Niobium-doped crystals: distance to the site's neighbours, gap between filled and empty levels and change in volume per atom

Listed below are the distance to the site's neighbours, gap between filled and empty levels and change in volume per atom of 8 niobium-doped crystals, as calculated in VASP 6.6.1 with PBEsol.

```json
[
  {"crystal": "LuScTa2O8", "crystal structure": "P2", "defect": "Nb-doped, cell of 24 atoms", "mean distance to neighbours (Å)": 2.0069, "gap between filled and empty levels (eV)": 3.827, "change in volume (%)": -0.153},
  {"crystal": "Hf2SiGeO8", "crystal structure": "I-4", "defect": "Nb-doped, cell of 24 atoms", "mean distance to neighbours (Å)": 2.1652, "gap between filled and empty levels (eV)": 0.748, "change in volume (%)": -0.614},
  {"crystal": "YTaO4", "crystal structure": "C2/c", "defect": "Nb-doped, cell of 24 atoms", "mean distance to neighbours (Å)": 1.8979, "gap between filled and empty levels (eV)": 3.695, "change in volume (%)": -0.059},
  {"crystal": "Zr3HfO8", "crystal structure": "I-42m", "defect": "Nb-doped, cell of 48 atoms", "mean distance to neighbours (Å)": 2.0012, "gap between filled and empty levels (eV)": 0.000, "change in volume (%)": -0.395},
  {"crystal": "HfTi3O8", "crystal structure": "Immm", "defect": "Nb-doped, cell of 36 atoms", "mean distance to neighbours (Å)": 1.9867, "gap between filled and empty levels (eV)": 0.000, "change in volume (%)": 1.182},
  {"crystal": "SnSiO4", "crystal structure": "P-42_1m", "defect": "Nb-doped, cell of 24 atoms", "mean distance to neighbours (Å)": 2.0278, "gap between filled and empty levels (eV)": 0.201, "change in volume (%)": -0.417},
  {"crystal": "ZrHf3O8", "crystal structure": "Amm2", "defect": "Nb-doped, cell of 24 atoms", "mean distance to neighbours (Å)": 2.0020, "gap between filled and empty levels (eV)": 0.000, "change in volume (%)": -0.519},
  {"crystal": "MnWO4", "crystal structure": "P2/c", "defect": "Nb-doped, cell of 24 atoms", "mean distance to neighbours (Å)": 2.0149, "gap between filled and empty levels (eV)": 0.000, "change in volume (%)": -1.707}
]
```

Separating the 4 crystals that contain hafnium from the remainder gives mean values of the gap between filled and empty levels of 0.187 eV and 1.931 eV, respectively. For the crystals considered here, the gap between filled and empty levels and the change in volume per atom vary largely independently of each other.